Films with (11-20) faces: mean nearest-neighbour distance, minimum direct gap and surface energy

This table gives calculated values of the mean nearest-neighbour distance, minimum direct gap and surface energy for 12 films with (11-20) faces. All calculations were carried out with PBEsol in VASP 6.6.1.

```
crystal           crystal structure    film  mean nearest-neighbour distance (Å)  minimum direct gap (eV)  surface energy (J/m²)
KInS2(11-20)                   R-3m   3.9 Å                                2.658                      2.8                  0.200
In2SbP(11-20)                  P3m1   4.4 Å                                2.562                      1.6                  0.372
SiGe2Pb(11-20)                 P3m1   4.2 Å                                2.439                      0.4                  0.647
Al2SbP(11-20)                  P3m1  12.3 Å                                2.426                      0.9                  0.513
Ga2InSbP2(11-20)               P3m1   4.1 Å                                2.392                      1.6                  0.382
BaCaF4(11-20)                  R-3m  10.3 Å                                2.369                      5.5                  0.374
YZnPO(11-20)                   R-3m   5.8 Å                                2.259                      1.2                  1.095
LaYO3(11-20)                  P-3m1   5.7 Å                                2.223                      2.6                  1.290
HfSiC2(11-20)                  P3m1  10.1 Å                                1.908                      1.4                  1.457
ScGaHgO4(11-20)                 R3m   5.0 Å                                1.878                      2.5                  0.682
ScAl3N4(11-20)                 P3m1   8.0 Å                                1.873                      2.5                  1.846
NbCuO3(11-20)                  R-3c   5.1 Å                                1.862                      1.7                  0.762
```

The largest minimum direct gap here is that of BaCaF4(11-20), 5.5 eV, and the smallest is found for SiGe2Pb(11-20), 0.4 eV. The minimum direct gap and the mean nearest-neighbour distance do not appear to be related in any clear way for these crystals.